### Crystals of two elements and their calculated band gap and volume per atom

We calculated the band gap and volume per atom of 8 crystals of two elements using PBE+D3(BJ) as implemented in GPAW, and the results are collected in the following table.

| crystal | structure | band gap (eV) | volume per atom (Å³) |
|---|---|---|---|
| Y2Se3 | R-3m | 1.563 | 27.36 |
| GaSe | C2/m | 0.526 | 23.90 |
| ZrSe2 | Pca2_1 | 0.521 | 22.45 |
| CrS3 | Ama2 | 0.195 | 22.93 |
| PtTe | NiAs type | 0.000 | 21.38 |
| TaSe2 | R-3m | 0.000 | 21.40 |
| NiTe2 | Pa-3 | 0.000 | 20.91 |
| LuHg | CsCl type | 0.000 | 23.53 |

A larger band gap is mostly found in crystals whose volume per atom is also larger. Not all pairs follow the trend. For LuHg, the volume per atom is larger than for ZrSe2 (23.53 Å³ against 22.45 Å³), while the band gap of LuHg (0.000 eV) is smaller than that of ZrSe2 (0.521 eV). A mean band gap of 0.652 eV is found for the 4 crystals that contain selenium, against 0.049 eV for the remaining crystals.